This table summarises the minimum direct gap and effective hole mass of 8 crystals of space group R-3m. Each value comes from an LAK calculation run in VASP 6.6.1.

| crystal | minimum direct gap (eV) | hole mass (mₑ) |
|---|---|---|
| CsPt2S3 | 1.5 | 1.4 |
| CaZnO2 | 3.7 | 0.9 |
| CsPt2Te3 | 0.8 | 0.8 |
| CsPt2Se3 | 1.3 | 1.2 |
| ZnPbS2 | 1.8 | 0.4 |
| In3BN4 | 0.9 | 0.6 |
| ZrHfO4 | 4.2 | 0.7 |
| GaAgO2 | 2.3 | 0.9 |

The effective hole mass does not appear to follow the minimum direct gap in any consistent way here. At 1.4 mₑ, the effective hole mass of CsPt2S3 is the largest in the set. At the other end, ZnPbS2 has an effective hole mass of 0.4 mₑ.